Mean nearest-neighbour distance and minimum optical phonon frequency of crystals that contain oxygen

Below are mean nearest-neighbour distance and minimum optical phonon frequency of 7 crystals that contain oxygen. They come from PBEsol calculations run in the unnamed plane-wave code.

```
crystal                    mean nearest-neighbour distance (Å)  min. optical phonon at Γ (cm⁻¹)
Au2Pb3O5F2 (I4/mmm)                                       2.27                             -129
ZrCdO3 (cubic perovskite)                                 2.21                             -252
AlI3O9 (P6_3)                                             1.84                               75
ZrO2 (rutile)                                             2.10                              112
SiCO4 (P2_1)                                              1.45                              128
Ba2SrRuO6 (R-3)                                           2.11                               51
SrBiSbO6 (P312)                                           2.08                              105
```

Of all entries, SiCO4 has the highest minimum optical phonon frequency (128 cm⁻¹). ZrCdO3 has the lowest (-252 cm⁻¹). Where the minimum optical phonon frequency is higher, the mean nearest-neighbour distance is usually smaller. ZrO2 and AlI3O9 go against the tendency. The minimum optical phonon frequency is higher for ZrO2, at 112 cm⁻¹ against 75 cm⁻¹. Its mean nearest-neighbour distance is still larger, at 2.10 Å against 1.84 Å.

Some entries in the phonon table are negative. These are imaginary frequencies, listed with a minus sign. They show that the structure is unstable as given. These results do not tell us whether every crystal here can be made. Some of them exist only on paper.